**Crystals that contain vanadium: calculated Young's modulus, Poisson's ratio and longitudinal speed of sound**

Below are calculated values of the Young's modulus, Poisson's ratio and longitudinal speed of sound for 12 crystals that contain vanadium, obtained with r2SCAN in VASP.

```
crystal             Young's modulus (GPa)  Poisson's ratio  longitudinal speed of sound (km/s)
TiVN2 (P4/mmm)                        459           0.2558                               9.812
MgVSe2 (C2/m)                         117           0.2372                               5.275
TaV2 (cubic Laves)                     96           0.4227                               4.900
VNi4Mo (Pmmm)                         250           0.3282                               6.359
MgVS2 (C2/m)                          143           0.2288                               6.952
VSe (Cmcm)                            129           0.2477                               5.137
VRu (Imma)                            310           0.3053                               6.697
Ta2VN3 (R32)                          604           0.2158                               7.427
MgVO2 (C2/m)                          303           0.2224                               8.639
VPd2 (Immm)                           216           0.3320                               5.591
V2Ga (I4/mmm)                         234           0.2720                               6.519
VPdPt (Pmmm)                          264           0.3191                               5.250
```

Across the table, the longitudinal speed of sound ranges from 4.900 km/s for TaV2 to 9.812 km/s for TiVN2. There is a general tendency for the longitudinal speed of sound to be higher where the Young's modulus is higher.

VPdPt and MgVS2 go against this tendency: with a Young's modulus of 264 GPa, VPdPt exceeds MgVS2 (143 GPa) in this respect, yet its longitudinal speed of sound, 5.250 km/s, is lower than that of MgVS2, 6.952 km/s. Each step down the group decreases the longitudinal speed of sound, as the series MgVO2 8.639 km/s, MgVS2 6.952 km/s, MgVSe2 5.275 km/s shows.